### Computed density, volume per atom and formation energy of crystals that contain hafnium

Below are the density, volume per atom and formation energy of 17 crystals that contain hafnium. All values were calculated with MACE-MPA-0+D3(BJ) using MACE.

| crystal | structure | density (g/cm³) | volume per atom (Å³) | formation energy (eV/atom) |
|---|---|---|---|---|
| BaCaHfTiO6 | F-43m | 6.3 | 13.14 | −3.42 |
| Zr3HfO8 | Amm2 | 7.0 | 11.42 | −3.61 |
| ZrHfPb2O6 | Pmm2 | 8.9 | 14.62 | −2.71 |
| BaSr2Hf3O9 | P4/mmm | 7.7 | 14.19 | −3.62 |
| ZrHf2SnSe8 | I-42m | 7.0 | 23.54 | −0.95 |
| ZrHf3Se8 | P-3m1 | 7.2 | 24.05 | −1.37 |
| ZrHfS4 | P2/m | 5.1 | 21.78 | −1.67 |
| Zr3HfO8 | C222 | 5.5 | 14.60 | −3.58 |
| HfO2 | rutile | 9.3 | 12.57 | −3.76 |
| HfSi3O8 | P3m1 | 2.7 | 19.90 | −3.00 |
| Sr4ZrHfSn2O12 | I4/m | 6.4 | 13.69 | −3.03 |
| BaMgHfTiO6 | F-43m | 6.2 | 12.91 | −3.10 |
| SrHfO3 | Pnma | 7.6 | 13.66 | −3.65 |
| ZrHfTi2O8 | Cmm2 | 5.9 | 11.64 | −3.40 |
| MgHfO3 | Cmcm | 7.1 | 11.76 | −3.27 |
| SrZrHfPbO6 | I-4 | 7.8 | 14.06 | −3.14 |
| Hf4SiGe3O16 | P-43m | 3.4 | 24.86 | −2.71 |

Crystals with a higher formation energy mostly have a larger volume per atom as well. One exception is BaMgHfTiO6: its formation energy is higher than that of BaSr2Hf3O9 (−3.10 eV/atom against −3.62 eV/atom), yet its volume per atom is smaller (12.91 Å³ against 14.19 Å³).